# Crystals of space group P422 compared by density, volume per atom and formation energy

The table below gives the density, volume per atom and formation energy of 14 crystals of space group P422, calculated with PBE in VASP 6.6.1. Unlike the other columns, the mean atomic mass needs no calculation, since the formula alone fixes it.

```
crystal     density (g/cm³)  volume per atom (Å³)  mean atomic mass (u)  formation energy (eV/atom)
CaAl4PbSe8             4.44                  26.4                 70.50                      -1.001
ZrWS8                  4.56                  19.3                 53.15                      -0.510
TaNbS8                 4.61                  19.1                 53.03                      -0.541
CaAl4PbTe8             5.01                  32.6                 98.29                      -0.607
SrAl4PbTe8             5.04                  33.5                101.68                      -0.642
HfWS8                  5.34                  19.2                 61.88                      -0.496
HfTi2VO8               6.25                  10.0                 37.76                      -2.845
ZrHfSi2O8              6.37                   9.9                 37.82                      -3.029
TaNbSe8                6.45                  23.3                 90.56                      -0.521
HfTi2MoO8              6.70                  10.3                 41.51                      -2.742
TaNbTe8                7.05                  30.5                129.47                      -0.285
ZrHfNb2O8              7.23                  11.2                 48.63                      -2.907
Mn2In8NiCu             7.81                  20.4                 95.89                       0.012
Ta8Co3Ni              14.93                  15.6                140.26                      -0.249
```

The largest volume per atom in the table belongs to SrAl4PbTe8, at 33.5 Å³, and the smallest to ZrHfSi2O8, at 9.9 Å³. You will see that mean atomic mass and volume per atom tend to rise together: where the mean atomic mass is higher, the volume per atom is mostly larger as well. The tendency does not hold everywhere. Take Ta8Co3Ni and CaAl4PbSe8: Ta8Co3Ni has the higher mean atomic mass, 140.26 u against 70.50 u, but its volume per atom of 15.6 Å³ is smaller than the 26.4 Å³ of CaAl4PbSe8. A known tendency of PBE is slightly too large volumes, and with them slightly too low densities. These results do not tell us whether each crystal can be made. Some of them exist only as calculations.